The table below lists the mean nearest-neighbour distance and surface energy of 18 films with (11-20) faces that contain carbon, calculated with PBE in GPAW.

| crystal | crystal structure | film | mean nearest-neighbour distance (Å) | surface energy (J/m²) |
|---|---|---|---|---|
| K2Ge2CS(11-20) | P3m1 | 5.2 Å | 2.39 | -0.148 |
| Y2C(11-20) | R-3m | 7.2 Å | 2.29 | 1.233 |
| Sc2SeC(11-20) | R-3m | 3.5 Å | 2.22 | 1.035 |
| GeSn2C(11-20) | P3m1 | 5.9 Å | 2.20 | 0.309 |
| Cs2PtC2(11-20) | P-3m1 | 11.5 Å | 2.17 | 0.235 |
| HfNbCN(11-20) | R3m | 9.6 Å | 2.15 | 2.767 |
| WC(11-20) | WC type | 4.4 Å | 2.09 | 3.837 |
| MoC(11-20) | WC type | 5.8 Å | 2.09 | 3.327 |
| HfMoC(11-20) | P3m1 | 4.7 Å | 2.09 | 2.625 |
| TaVC2(11-20) | R-3m | 4.6 Å | 2.09 | 3.263 |
| Ga2CS(11-20) | R3m | 8.8 Å | 2.08 | 0.967 |
| TiMoC(11-20) | P3m1 | 6.0 Å | 2.05 | 3.005 |
| Al2CS(11-20) | R-3m | 4.8 Å | 2.04 | 1.600 |
| SnGeSiC(11-20) | P3m1 | 3.8 Å | 2.01 | 0.686 |
| Si2GeC(11-20) | P3m1 | 6.9 Å | 2.01 | 0.273 |
| SiGeC(11-20) | P3m1 | 10.0 Å | 1.94 | 0.590 |
| MoSiC2(11-20) | R3m | 6.2 Å | 1.89 | 1.836 |
| TiSi3C4(11-20) | P3m1 | 7.8 Å | 1.86 | 2.162 |

Sorting the crystals by surface energy did not bring the mean nearest-neighbour distance into any clear order. The mean surface energy was 0.342 J/m² among the 5 crystals that contain germanium and 2.146 J/m² among the rest. At the top of the range for surface energy was WC(11-20) with 3.837 J/m². At the bottom was K2Ge2CS(11-20) with -0.148 J/m².